Calculations with r2SCAN in VASP gave the Fermi velocity, elastic constant C44 and shear modulus of the 6 crystals that contain germanium in this table.

```
crystal	structure	mean Fermi velocity (×10⁵ m/s)	C44 (GPa)	shear modulus (GPa)
FeCo2Ge	Heusler	9.7	135.96	102.5
Fe3Ge	Cu3Au type	5.3	110.25	72.9
Pt3Ge	Cu3Au type	3.3	59.10	52.1
CoGe2	fluorite	6.4	42.69	40.5
GeSn	P-3m1	4.4	25.33	26.4
Ni2AgGe	Heusler	6.0	12.75	9.7
```

At 102.5 GPa, the shear modulus of FeCo2Ge is the highest. At 9.7 GPa, that of Ni2AgGe is the lowest. The order by elastic constant C44 and the order by shear modulus agree without exception.